Calculated distance to the site's neighbours, maximum gap near the Fermi level and change in volume per atom for point defects in crystals that contain zirconium

Below are the distance to the site's neighbours, maximum gap near the Fermi level and change in volume per atom of 7 point defects in crystals that contain zirconium. None of these numbers are measured. They come from LDA calculations done in Quantum ESPRESSO 7.5.

```json
[
  {"crystal": "ZrSiO4", "crystal structure": "I4_1/amd", "defect": "25% Sc", "mean distance to neighbours (Å)": 2.195, "max. gap near the Fermi level (eV)": 4.766, "change in volume (%)": -0.2},
  {"crystal": "Zr2SiGeO8", "crystal structure": "I-4", "defect": "Hf-doped, cell of 24 atoms", "mean distance to neighbours (Å)": 2.173, "max. gap near the Fermi level (eV)": 4.203, "change in volume (%)": -0.4},
  {"crystal": "BaZrO3", "crystal structure": "cubic perovskite", "defect": "14.3% Nb", "mean distance to neighbours (Å)": 2.007, "max. gap near the Fermi level (eV)": 2.967, "change in volume (%)": -1.1},
  {"crystal": "ZrGeO4", "crystal structure": "I-4m2", "defect": "Ta-doped, cell of 30 atoms", "mean distance to neighbours (Å)": 1.974, "max. gap near the Fermi level (eV)": 2.940, "change in volume (%)": 0.8},
  {"crystal": "ZrO2", "crystal structure": "Pca2_1", "defect": "6.25% N", "mean distance to neighbours (Å)": 2.141, "max. gap near the Fermi level (eV)": 2.740, "change in volume (%)": 0.6},
  {"crystal": "ZrSnO4", "crystal structure": "Cmmm", "defect": "Sb-doped, cell of 24 atoms", "mean distance to neighbours (Å)": 2.090, "max. gap near the Fermi level (eV)": 1.576, "change in volume (%)": 1.0},
  {"crystal": "ZrHf2TiO8", "crystal structure": "P-4m2", "defect": "P-doped, cell of 24 atoms", "mean distance to neighbours (Å)": 2.369, "max. gap near the Fermi level (eV)": 0.215, "change in volume (%)": 3.6}
]
```

In most cases, a crystal whose maximum gap near the Fermi level is larger has a change in volume per atom that is smaller. ZrSiO4 with 25% Sc goes against this. Its maximum gap near the Fermi level is larger than that of BaZrO3 with 14.3% Nb (4.766 eV against 2.967 eV), yet its change in volume per atom is larger (-0.2 % against -1.1 %).

BaZrO3 with 14.3% Nb and Ta-doped ZrGeO4 almost match in maximum gap near the Fermi level (2.967 eV, 2.940 eV), and still the change in volume per atom separates them clearly (-1.1 %, 0.8 %). Looking at the maximum gap near the Fermi level, the range runs from 0.215 eV for P-doped ZrHf2TiO8 up to 4.766 eV for ZrSiO4 with 25% Sc.